**Computed lattice parameter a and Young's modulus for crystals of space group P422**

The following table summarizes the lattice parameter a and Young's modulus calculated for 13 crystals of space group P422, where every calculation used PET-OMat-S in UPET 0.3.1.

```
crystal     a (Å)  Young's modulus (GPa)
ZrHfGe2O8    5.16                  205.5
TiWTe8       6.58                   45.0
NbSbTe8      6.62                   24.1
ZrWSe8       5.99                   85.8
TaNbTe8      6.72                   30.6
ZrMoTe8      6.62                   46.0
Zn2Al8NiCu   6.13                   80.5
Ta8Ni3Pt     6.27                  215.0
TaNbSe8      6.02                   82.1
TaSnS8       5.54                   60.6
TaWS8        5.51                   95.2
Mn2In8CuAu   6.76                   50.6
TaNbS8       5.51                  121.8
```

A smaller lattice parameter a is mostly found in crystals whose Young's modulus is higher. For Ta8Ni3Pt and TaSnS8 the tendency does not hold. With 215.0 GPa, the Young's modulus of Ta8Ni3Pt is higher than the 60.6 GPa of TaSnS8, yet its lattice parameter a, 6.27 Å, is larger than 5.54 Å.

Replacing one element by its heavier group neighbour lowers the Young's modulus at each step of the series TaNbS8 121.8 GPa, TaNbSe8 82.1 GPa, TaNbTe8 30.6 GPa. The Young's modulus is highest for Ta8Ni3Pt (215.0 GPa) and lowest for NbSbTe8 (24.1 GPa).